## Films with (100) faces: electron affinity and ionisation energy

The table below lists the electron affinity and ionisation energy of 7 films with (100) faces, all calculated with MS2 in GPAW. The structures we used were relaxed beforehand with a different method, PBE.

| crystal | crystal structure | film | electron affinity (eV) | ionisation energy (eV) |
|---|---|---|---|---|
| Ga2AsP(100) | Pmn2_1 | 7.9 Å | 3.775 | 5.572 |
| GaPO4(100) | I-4 | 10.0 Å | 5.152 | 8.585 |
| Si2Ge(100) | C2/m | 11.8 Å, H-capped | 3.494 | 4.924 |
| Al4GaAs2P3(100) | Imm2 | 7.9 Å | 4.165 | 5.816 |
| Na3PSe4(100) | P-42_1c | 11.1 Å | 3.686 | 5.708 |
| AlGa2SbAs2(100) | I-4m2 | 6.3 Å | 4.807 | 4.952 |
| NaAlGe(100) | P4/nmm | 4.2 Å | 2.873 | 3.248 |

The highest ionisation energy we found belongs to GaPO4(100), at 8.585 eV. The lowest belongs to NaAlGe(100), at 3.248 eV. Most of the time, the crystals whose electron affinity is larger are also the ones whose ionisation energy is higher. AlGa2SbAs2(100) and Na3PSe4(100) depart from this pattern. The electron affinity is larger for AlGa2SbAs2(100) (4.807 eV) than for Na3PSe4(100) (3.686 eV), yet the ionisation energy of AlGa2SbAs2(100), at 4.952 eV, is lower than the 5.708 eV found for Na3PSe4(100).